Calculations with SCAN in VASP 6.6.1 were carried out for 7 crystals of space group F-43m that contain sulfur. The table gives the resulting band gaps. The geometries were taken from an earlier relaxation carried out with r2SCAN. The mean atomic mass listed in the table is not a result of the calculations but follows directly from the chemical formula.

| crystal | mean atomic mass (u) | band gap (eV) |
|---|---|---|
| V4FeS8 | 40 | 0.00 |
| CsAgMoS4 | 66 | 2.05 |
| V4GaS8 | 41 | 0.00 |
| CsLiMoS4 | 52 | 1.79 |
| CsCuMoS4 | 60 | 1.69 |
| CsHgMoS4 | 80 | 0.00 |
| CsInMoS4 | 67 | 1.08 |

In this table, the mean atomic mass shows no clear dependence on the band gap.